Computed elastic constant C12 and maximum zone-centre phonon frequency without LO shift for crystals that contain oxygen

For 8 crystals that contain oxygen, we calculated elastic constant C12 and maximum zone-centre phonon frequency without LO shift with PBEsol in VASP 6.6.1. The results are in the table. Unlike the other columns, the mean atomic mass follows directly from the formula.

| crystal | C12 (GPa) | mean atomic mass (u) | max. phonon at Γ, no LO shift (cm⁻¹) |
|---|---|---|---|
| YTiO3 (cubic perovskite) | 117.35 | 37 | 713 |
| CoO (rock salt) | 147.88 | 37 | 189 |
| Sr2ZrTiO6 (P4/mmm) | 127.03 | 41 | 816 |
| Li2NbBiO6 (R3) | 83.23 | 41 | 714 |
| NaLiTa2O6 (R32) | 60.41 | 49 | 929 |
| LiBiO3 (R3c) | 47.35 | 53 | 613 |
| Y2SeO2 (P-3m1) | 85.60 | 58 | 455 |
| BaPbO2 (R-3m) | 22.92 | 94 | 497 |

A higher elastic constant C12 tends to go with a lower mean atomic mass. Not all crystals follow this. Y2SeO2 has a higher elastic constant C12 than NaLiTa2O6, 85.60 GPa against 60.41 GPa. Its mean atomic mass, 58 u, is still higher than the 49 u of NaLiTa2O6. Of the crystals, 3 contain lithium. Their mean elastic constant C12 is 63.66 GPa, against 100.16 GPa for the others.

These results say nothing about whether all the crystals can be made. Some exist only in calculations.